Below you'll find density of states near the Fermi level and work function of 6 films with (111) faces that contain gold, as calculated with PBEsol in SIESTA 5.4.2.

| crystal | crystal structure | film | DOS within 0.2 eV of the Fermi level (states/eV per atom) | work function (eV) |
|---|---|---|---|---|
| Ga4In2Au3(111) | – | 10 Å, In at the surface | 0.422 | 3.9 |
| Al2Au(111) | antifluorite | 6.9 Å | 0.601 | 4.3 |
| Au(111) | fcc | 21.2 Å | 0.290 | 5.4 |
| Ga4Au3Sb2(111) | – | 10 Å, Sb at the surface | 0.332 | 4.1 |
| In2Au(111) | antifluorite | 11.3 Å | 0.489 | 3.9 |
| Au2Pd3(111) | – | 11 Å, Au at the surface | 1.219 | 5.3 |

There's no obvious connection between density of states near the Fermi level and work function in these numbers.